All of the numbers in the following table come from calculations with r2SCAN, run in the unnamed plane-wave code. They give the lattice parameter a, lattice parameter b, electronic permittivity and formation energy of 13 crystals of space group P1 that contain oxygen.

\begin{tabular}{lrrrr}
\hline
crystal & a (Å) & b (Å) & electronic relative permittivity & formation energy (eV/atom) \\
\hline
Cs3KTl4O4 & 7.336 & 7.49 & 4.554 & -1.082 \\
CsK3Tl4O4 & 6.992 & 7.33 & 4.569 & -1.084 \\
Ge3Se4O2 & 5.947 & 6.02 & 6.382 & -0.649 \\
KNaLi6Pb2O8 & 5.840 & 5.97 & 3.599 & -1.668 \\
Na2H6SeSO10 & 5.537 & 5.58 & 2.228 & -1.283 \\
TiSiGeSnO8 & 5.382 & 5.43 & 2.645 & -2.335 \\
Ti3GeN4O2 & 5.340 & 5.79 & 5.078 & -1.665 \\
TiGe3N4O2 & 5.206 & 5.60 & 4.220 & -0.976 \\
ZrSi3Ge2O12 & 5.140 & 5.62 & 2.707 & -2.652 \\
SiGe3N4O2 & 5.052 & 5.42 & 3.655 & -0.948 \\
Si2GeSnO8 & 5.005 & 5.02 & 2.589 & -2.296 \\
Si3GeN4O2 & 4.918 & 5.28 & 3.344 & -1.535 \\
ScGaSiGeO7 & 4.803 & 5.18 & 3.445 & -2.651 \\
\hline
\end{tabular}

If we sort the table by electronic permittivity, Ge3Se4O2 comes out on top with 6.382, and Na2H6SeSO10 sits at the bottom with 2.228. There is a clear trend between the lattice parameter b and the electronic permittivity. On the whole, the crystals with a larger lattice parameter b also show a higher electronic permittivity.

We should not expect the rule to hold for every pair. For Na2H6SeSO10 and ScGaSiGeO7, the lattice parameter b values are 5.58 Å and 5.18 Å, so Na2H6SeSO10 has the larger one, but the electronic permittivity values are 2.228 and 3.445, and the electronic permittivity of Na2H6SeSO10 is lower. The mean electronic permittivity is 3.064 for the 6 crystals that contain silicon and 4.376 for the crystals that remain. A similar lattice parameter b does not guarantee a similar electronic permittivity, as Na2H6SeSO10 and TiGe3N4O2 show. With 5.58 Å and 5.60 Å, their lattice parameter b hardly differs, but the electronic permittivity is 2.228 and 4.220 respectively.